Point defects in crystals that contain nitrogen: distance to the site's neighbours, maximum gap near the Fermi level and change in volume per atom

For 16 point defects in crystals that contain nitrogen, the table gives the distance to the site's neighbours, maximum gap near the Fermi level and change in volume per atom as calculated with PBEsol using VASP.

| crystal | crystal structure | defect | mean distance to neighbours (Å) | max. gap near the Fermi level (eV) | change in volume (%) |
|---|---|---|---|---|---|
| GaAl3N4 | Pm | 8.33% Sc | 2.053 | 3.49 | 2.008 |
| Si5GeN8 | I-4 | 20% Al | 1.857 | 3.00 | 3.058 |
| AlBN2 | P3m1 | Ge-doped, −1% biaxial strain in the (0001) plane, cell of 36 atoms | 1.939 | 2.49 | 1.311 |
| Al5InN6 | Cm | Ga-doped, cell of 24 atoms | 1.978 | 2.37 | 0.660 |
| TiSi5N8 | Pm | O-doped, cell of 28 atoms | 1.821 | 2.22 | 0.513 |
| GaN | wurtzite | 5.56% Si | 1.788 | 1.92 | 0.008 |
| ScGaInN3 | P3m1 | 3.7% O | 2.275 | 1.61 | 0.444 |
| GaAlN2 | R-3m | 6.25% C | 2.065 | 1.43 | 1.058 |
| Zr3Ge3N8 | R-3m | 8.33% Nb | 1.963 | 1.11 | -0.287 |
| Sc3In5N8 | Cmm2 | 20% Zn | 2.037 | 0.93 | -3.026 |
| NbZn2BiN4 | Pm | Pb-doped, −0.75% biaxial strain in the (010) plane, cell of 32 atoms | 2.415 | 0.53 | -0.295 |
| NaSnN | P6_3mc | 25% Sb | 2.243 | 0.50 | 0.164 |
| YScAlN3 | P3m1 | Pb-doped, cell of 24 atoms | 2.285 | 0.48 | 4.104 |
| ScInN2 | P4/mmm | O-doped, cell of 32 atoms | 2.338 | 0.39 | 0.086 |
| Sc2GaN3 | I4/mmm | Zn-doped, cell of 30 atoms | 2.280 | 0.38 | 0.412 |
| InAlN2 | R3m | 25% C | 2.082 | 0.32 | 3.274 |

As a rule, the maximum gap near the Fermi level is smaller where the distance to the site's neighbours is larger, with some exceptions. GaAl3N4 with 8.33% Sc runs against this: its distance to the site's neighbours is larger than that of GaN with 5.56% Si (2.053 Å against 1.788 Å), yet its maximum gap near the Fermi level is larger (3.49 eV against 1.92 eV).